### Data set: point defects in crystals that contain boron and their maximum gap near the Fermi level and defect formation energy

Below are 10 point defects in crystals that contain boron. Their maximum gap near the Fermi level and defect formation energy were computed at the PBEsol level with GPAW.

```
crystal    crystal structure                                                                defect  max. gap near the Fermi level (eV)  defect formation energy (eV)
B12AsP                   R3m                                    As-on-P antisite, cell of 56 atoms                                2.51                           0.9
B2CS                     R3m                                     S-on-C antisite, cell of 28 atoms                                0.93                           1.3
Ga3B2As5                 R3m                      B-on-As antisite (site 4 of 5), cell of 30 atoms                                0.31                           3.0
B3PN2                     Cm                       P-on-N antisite (site 4 of 4), cell of 36 atoms                                0.66                           3.1
AlB2Sb2As               P3m1                                     As interstitial, cell of 25 atoms                                0.27                           3.2
Sr2BBrN2                R-3m                                           N vacancy, cell of 23 atoms                                2.71                           4.0
B6P                     R-3m               P-on-B antisite (next to 5 B and 1 P), cell of 28 atoms                                1.40                           4.6
AlBN2                   P3m1              B-on-N antisite (next to 1 Al and 3 B), cell of 36 atoms                                2.22                           4.9
BN                    Cmc2_1  B vacancy, −3% biaxial strain in the (10-10) plane, cell of 31 atoms                                4.29                           5.6
BC2N                    Pmm2                                           B vacancy, cell of 31 atoms                                0.74                           5.7
```

- Look at the column for the defect formation energy. Its largest entry, 5.7 eV, is that of the B vacancy in BC2N. Its smallest entry, 0.9 eV, is that of the As-on-P antisite in B12AsP.
- Sorting by the maximum gap near the Fermi level does not put the defect formation energy in any clear order. The two quantities appear unrelated here.
- Some crystals here contain nitrogen, namely 5 of them. Their defect formation energy averages 4.7 eV. The rest average 2.6 eV.

The defects have no net charge. Atoms removed or added are exchanged with the pure elements.